For 9 crystals of space group P2/m, I calculated the formation energy, Poisson's ratio and Debye temperature with MACE-MPA-0, using MACE. The values are collected below.

| crystal | formation energy (eV/atom) | Poisson's ratio | elastic Debye temperature (K) |
|---|---|---|---|
| Fe3Co2Ni | -0.010 | 0.32 | 455 |
| Sc2AlInN4 | -1.129 | 0.25 | 712 |
| Nb5W | -0.013 | 0.44 | 210 |
| InCu7O4 | -0.504 | 0.43 | 178 |
| Hf2TiCrN4 | -1.418 | 0.29 | 481 |
| Al2CuPt | -0.491 | 0.34 | 336 |
| Ge2Sn4Se3S3 | -0.335 | 0.32 | 239 |
| HfTiV2N4 | -1.378 | 0.30 | 579 |
| YScAlN3 | -1.488 | 0.25 | 695 |

On the whole, the Poisson's ratio follows the formation energy: where the formation energy is higher, the Poisson's ratio is usually higher too. Compare Fe3Co2Ni with InCu7O4. The formation energy is -0.010 eV/atom for Fe3Co2Ni and -0.504 eV/atom for InCu7O4, so it is higher for Fe3Co2Ni, yet the Poisson's ratio of Fe3Co2Ni, 0.32, is lower than the 0.43 of InCu7O4. At the upper end of the formation energy values is Fe3Co2Ni with -0.010 eV/atom. At the lower end is YScAlN3 with -1.488 eV/atom.

Calculations of this kind do not establish whether all of these crystals can actually be made, and some of them exist only on paper.